## Computed density of states near the Fermi level and work function for films with (11-20) faces that contain oxygen

Below are 6 films with (11-20) faces that contain oxygen with their density of states near the Fermi level and work function. All values were calculated with PBEsol in VASP.

| crystal | crystal structure | film | DOS within 0.2 eV of the Fermi level (states/eV per atom) | work function (eV) |
|---|---|---|---|---|
| ZnCuO2(11-20) | P3m1 | 8.0 Å | 0.7 | 5.7 |
| Ag2O(11-20) | CdI2 type | 4.6 Å | 1.0 | 5.2 |
| W2CO(11-20) | P3m1 | 5.9 Å | 0.4 | 4.3 |
| V2CO(11-20) | R-3m | 8.8 Å | 0.7 | 4.0 |
| MgFeO2(11-20) | R-3m | 8.9 Å | 0.2 | 3.2 |
| LiTiO2(11-20) | R-3m | 8.6 Å | 0.4 | 2.9 |

- On the whole, crystals with a higher density of states near the Fermi level also have a larger work function, though not without exceptions.
- Take Ag2O(11-20) and ZnCuO2(11-20), which do not fit: the density of states near the Fermi level of Ag2O(11-20) is higher (1.0 states/eV per atom, against 0.7 states/eV per atom for ZnCuO2(11-20)), whilst its work function is smaller (5.2 eV, against 5.7 eV).
- ZnCuO2(11-20) has the largest work function in the table, at 5.7 eV, and LiTiO2(11-20) the smallest, at 2.9 eV.